### Films with (110) faces: calculated surface energy and mean nearest-neighbour distance

The following table gives the surface energy and mean nearest-neighbour distance for 16 films with (110) faces. These values come from MACE-MPA-0 calculations carried out in MACE 0.3.16.

| crystal | crystal structure | film | surface energy (J/m²) | mean nearest-neighbour distance (Å) |
|---|---|---|---|---|
| Cd2As2O7(110) | C2/m | 16.4 Å | 0.352 | 1.82 |
| Ga3Sb2As(110) | Cmc2_1 | 4.1 Å | 0.378 | 2.52 |
| Si2Sn(110) | I4/mmm | 7.1 Å | 0.491 | 2.65 |
| Mn2As2O7(110) | C2/m | 5.2 Å | 0.512 | 1.79 |
| ZnSnAs2(110) | I-42d | 6.2 Å | 0.513 | 2.52 |
| InPd(110) | CsCl type | 6.9 Å | 0.667 | 2.81 |
| Sc2AlGaN4(110) | P4/mmm | 8.7 Å | 0.868 | 2.04 |
| ScInN2(110) | P4/mmm | 4.6 Å | 0.915 | 2.20 |
| LiZnFe2As2(110) | Pmma | 3.8 Å | 0.966 | 2.44 |
| TaCrO4(110) | I4_1md | 4.6 Å | 1.196 | 1.89 |
| TiTaSi2Ge2(110) | F222 | 6.3 Å | 1.682 | 2.49 |
| MnCo2Pd(110) | P4mm | 7.8 Å | 1.819 | 2.44 |
| Ti2C(110) | Fd-3m | 6.4 Å | 2.151 | 2.08 |
| NbW4(110) | I4/mmm | 4.5 Å | 2.949 | 2.62 |
| Cr(110) | bcc | 16.1 Å | 3.072 | 2.45 |
| W(110) | bcc | 8.9 Å | 3.268 | 2.71 |

No systematic trend connects the mean nearest-neighbour distance with the surface energy in the table. The 5 crystals that contain arsenic have a mean surface energy of 0.544 J/m², compared with 1.734 J/m² for the others. W(110) has the highest surface energy in the table, and Cd2As2O7(110) has the lowest surface energy.